## Formation energy and minimum direct gap across crystals of space group R-3m

The table below collects the formation energy and minimum direct gap for 13 crystals of space group R-3m, computed with PBE in the unnamed code. Keep in mind that the mean atomic mass is not an output of the calculations, because the formula fixes it.

```
crystal      mean atomic mass (u)  formation energy (eV/atom)  minimum direct gap (eV)
MgZn3S4                     43.59                     -0.7296                    0.500
Y3AlN4                      43.72                     -1.4116                    1.216
Na3AuI4                     96.69                     -0.9763                    1.435
Mg4CdO5                     28.96                     -2.3134                    2.370
K4ZnP2                      40.53                     -0.4188                    1.016
Li4CdP2                     28.87                     -0.5584                    1.376
B6P                         13.69                     -0.2967                    2.509
Cs4NbBiCl12                 69.94                     -1.6383                    0.650
CuAg3I4                    111.84                     -0.1998                    0.291
LiHF2                       11.49                     -2.3182                    8.253
TlBiTe2                    167.14                     -0.3114                    0.464
NaHF2                       15.50                     -2.2490                    6.965
MgZn3O4                     35.56                     -1.6235                    1.471
```

Broadly, crystals with a larger minimum direct gap have a lower mean atomic mass, though not every pair follows this. One exception is Na3AuI4 against MgZn3S4: Na3AuI4 has the larger minimum direct gap (1.435 eV against 0.500 eV), yet its mean atomic mass is higher, 96.69 u against 43.59 u. If we look down the minimum direct gap column, LiHF2 has the largest minimum direct gap, 8.253 eV, while CuAg3I4 has the smallest minimum direct gap, 0.291 eV.